We calculated the elastic constant C11, longitudinal speed of sound and formation energy of 9 crystals of two elements with vdW-DF-C09, using SIESTA 5.4.2, and collected the results in the table below.

| crystal | structure | C11 (GPa) | longitudinal speed of sound (km/s) | formation energy (eV/atom) |
|---|---|---|---|---|
| WMo | CsCl type | 531.63 | 5.8 | -0.015 |
| RuO2 | Pa-3 | 507.37 | 8.3 | -1.392 |
| VRh3 | Cu3Au type | 445.29 | 6.8 | -0.400 |
| RhW | WC type | 444.09 | 5.4 | -0.076 |
| VRu3 | Cu3Au type | 440.56 | 6.8 | -0.081 |
| PdSe2 | Pa-3 | 120.96 | 4.1 | -0.255 |
| MgAg | CsCl type | 98.78 | 4.5 | -0.251 |
| LaAg | CsCl type | 72.54 | 3.3 | -0.164 |
| LaCu | CsCl type | 68.93 | 3.1 | 0.002 |

- The calculations placed WMo at the top of the range in elastic constant C11, with 531.63 GPa, and LaCu at the bottom, with 68.93 GPa.
- Crystals with a higher elastic constant C11 mostly showed a higher longitudinal speed of sound as well.
- One deviation concerned WMo and VRh3. Although WMo had the higher elastic constant C11, with 531.63 GPa against 445.29 GPa, its longitudinal speed of sound (5.8 km/s) was lower than that of VRh3 (6.8 km/s).